# Calculated band gap and effective electron mass for crystals that contain lead

Here are 6 crystals that contain lead. For each I give the band gap and effective electron mass as I calculated them at the rev-vdW-DF2 level with CP2K. The crystal structures I started from were relaxed with PBE.

```
crystal,structure,band gap (eV),electron mass (mₑ)
Zn3Cd2PbSe6,Cm,1.11,0.283
MgGe2PbN4,Cm,1.18,0.561
Zn3Hg2PbSe6,Cm,0.95,0.268
Zn3CdHgPbSe6,Cm,0.93,0.287
Pb4Te2SeS,Pmm2,0.37,0.139
GePb3Te2SeS,Pmm2,0.50,0.142
```

I get the largest effective electron mass for MgGe2PbN4 (0.561 mₑ) and the smallest effective electron mass for Pb4Te2SeS (0.139 mₑ). There is a loose tendency for crystals with a larger effective electron mass to have a larger band gap too. An exception I noticed is Zn3CdHgPbSe6: its effective electron mass of 0.287 mₑ is above the 0.283 mₑ of Zn3Cd2PbSe6, but its band gap, 0.93 eV, is smaller than the 1.11 eV I get for Zn3Cd2PbSe6.